### Table of density and maximum zone-centre phonon frequency without LO shift for crystals of three elements

For 13 crystals of three elements I give here the density and maximum zone-centre phonon frequency without LO shift. The values come from my own calculations with PBE, run in VASP.

| crystal | density (g/cm³) | max. phonon at Γ, no LO shift (cm⁻¹) |
|---|---|---|
| VMoH (Cm) | 7.7 | 1487 |
| AlNiCu (P3m1) | 6.6 | 332 |
| ZrW2Mo (P2/m) | 13.4 | 254 |
| CaInAu2 (Heusler) | 10.3 | 184 |
| Mg5Se2S3 (R3m) | 2.5 | 389 |
| GaAgTe2 (I-42d) | 5.7 | 190 |
| MgAgF3 (cubic perovskite) | 5.0 | 493 |
| BaCdF4 (P4/mmm) | 5.4 | 354 |
| ZrHfO4 (I-4m2) | 6.4 | 617 |
| Pb5SeS4 (R-3m) | 7.5 | 224 |
| MgSb2O6 (P4_2/mnm) | 5.8 | 746 |
| MgZn2O3 (P3m1) | 4.6 | 565 |
| YAuO2 (P6_3/mmc) | 7.8 | 655 |

Between density and maximum zone-centre phonon frequency without LO shift there is no evident link in these data. Averaged over the 4 crystals that contain magnesium, the density comes to 4.5 g/cm³, against 7.9 g/cm³ for the rest. I find the highest density for ZrW2Mo and the lowest for Mg5Se2S3, at 13.4 g/cm³ and 2.5 g/cm³ respectively. Compare GaAgTe2 and MgSb2O6: similar density, 5.7 g/cm³ and 5.8 g/cm³, but distinctly different maximum zone-centre phonon frequency without LO shift, 190 cm⁻¹ and 746 cm⁻¹.